## Computed maximum atomic spin moments of crystals that contain sodium

I ran PBE+U calculations in SIESTA for 6 crystals that contain sodium, and the table gives the maximum atomic spin moments that came out of them. All structures come from an earlier relaxation with PBEsol. I did not calculate the mean atomic mass. It comes directly from the chemical formula.

| crystal | structure | mean atomic mass (u) | max. spin moment of an atom (μB) |
|---|---|---|---|
| Na2CoGeO4 | Pmn2_1 | 30.19 | 2.67 |
| NaCrO2 | C2/m | 26.75 | 2.80 |
| NaCrO2 | R-3m | 26.75 | 2.90 |
| NaLiMn3O6 | C2 | 26.43 | 3.78 |
| NaMnO2 | P2/c | 27.48 | 3.78 |
| Na3MnPCO7 | P2_1/m | 21.45 | 4.64 |

On the whole, the mean atomic mass is lower where the maximum atomic spin moment is larger, though not in every case. The tendency does not hold for NaMnO2 and NaCrO2 (C2/m). The maximum atomic spin moment of NaMnO2 is 3.78 μB and that of NaCrO2 (C2/m) is 2.80 μB, but the mean atomic mass of NaMnO2, 27.48 u, is higher than the 26.75 u of NaCrO2 (C2/m).

If I take the 3 crystals that contain manganese, their maximum atomic spin moments average 4.07 μB. For the rest of the table the average is 2.79 μB. Of all the crystals here, Na3MnPCO7 has the largest maximum atomic spin moment (4.64 μB), while Na2CoGeO4 has the smallest (2.67 μB).